**Calculated lattice parameter a and formation energy of crystals of space group C222 that contain selenium**

The following 10 crystals of space group C222 that contain selenium are listed with their lattice parameter a and formation energy, as calculated with PET-OMAD-S in the program UPET 0.3.1. The mean atomic mass requires no calculation beyond the formula, so it is not a computed result.

| crystal | mean atomic mass (u) | a (Å) | formation energy (eV/atom) |
|---|---|---|---|
| Cd2TeSe | 107.85 | 6.2967 | -0.463 |
| Ge2BiSb3Se8 | 96.52 | 8.0363 | -0.180 |
| Ga3Ge2BiSe8 | 85.37 | 7.8244 | -0.249 |
| Zn6Te4SeS | 84.48 | 5.8891 | -0.487 |
| In4Cu2AsPSe4 | 84.01 | 5.8931 | -0.334 |
| Sc2In2GeSnSe8 | 81.62 | 7.8358 | -0.782 |
| Ga4Cu2AsPSe4 | 68.98 | 5.5551 | -0.420 |
| Zn5TeSeS3 | 62.97 | 5.5637 | -0.682 |
| Sc4Cu2AsPSe4 | 60.72 | 5.8642 | -0.931 |
| Al4Cu2AsPSe4 | 54.73 | 5.5466 | -0.563 |

Crystals with a higher mean atomic mass tend to have a larger lattice parameter a as well. One counterexample is Cd2TeSe, whose mean atomic mass of 107.85 u is higher than that of Sc2In2GeSnSe8 (81.62 u), although its lattice parameter a, 6.2967 Å, is smaller than the 7.8358 Å of Sc2In2GeSnSe8. Although their mean atomic mass is almost identical, at 85.37 u for Ga3Ge2BiSe8 and 84.48 u for Zn6Te4SeS, the two differ clearly in lattice parameter a, with 7.8244 Å and 5.8891 Å.